We calculate the band gap and effective hole mass of 10 crystals of four elements with MVS in VASP 6.6.1 and collect the values in the table below. All structures were relaxed with r2SCAN before these calculations.

```
crystal      structure  band gap (eV)  hole mass (mₑ)
Mg2ZnC3N6         C2/m          3.788             1.0
Be2GaCuS4        I-42m          2.768             0.7
Be2InCuS4        I-42m          2.570             0.7
ScZnAsSe           R3m          2.302             1.6
Si2GeSn3N8          Cm          2.009             0.7
Al2Cu2TeS3          C2          1.874             0.6
Al2Ga2SbAs3       Amm2          1.308             0.2
Al2Ga2SbP3        Amm2          1.022             0.3
Ga2CuAsS2        I-4m2          0.920             0.5
ZnBiAsSe           R3m          0.619             0.4
```

Al2Ga2SbAs3 shows the smallest effective hole mass, 0.2 mₑ, and ScZnAsSe the largest, 1.6 mₑ. The table shows a tendency for the effective hole mass to increase with the band gap. Compare Be2GaCuS4 with ScZnAsSe: Be2GaCuS4 has the larger band gap (2.768 eV versus 2.302 eV) but the smaller effective hole mass (0.7 mₑ versus 1.6 mₑ).